Covered here: 7 crystals that contain gallium, each with its elastic constant C12, refractive index, shear modulus and birefringence as calculated by PBEsol in Quantum ESPRESSO 7.5.

```
crystal	structure	C12 (GPa)	long-wavelength refractive index	shear modulus (GPa)	birefringence, extraordinary less ordinary index
Al2GaN3	I4/mmm	21.18	2.45	199.20	-0.03
GaN	rock salt	169.82	2.85	155.52	0.00
GaAl3N4	P-4m2	47.31	2.22	115.57	0.00
Al3GaO6	R-3	119.01	1.84	112.98	0.03
LiGaO2	R-3m	99.50	1.94	82.22	-0.16
ScAl2GaN4	I-4	150.67	2.39	77.58	-0.02
GaF3	R-3c	-19.40	1.53	45.17	0.01
```

Al2GaN3 has the highest shear modulus in the table, at 199.20 GPa, and GaF3 the lowest, at 45.17 GPa. Shear modulus and refractive index tend to rise together here: where the shear modulus is higher, the refractive index is usually higher too. For Al3GaO6 (shear modulus 112.98 GPa, refractive index 1.84) and ScAl2GaN4 (shear modulus 77.58 GPa, refractive index 2.39), the tendency fails: the higher shear modulus belongs to Al3GaO6, yet its refractive index is lower.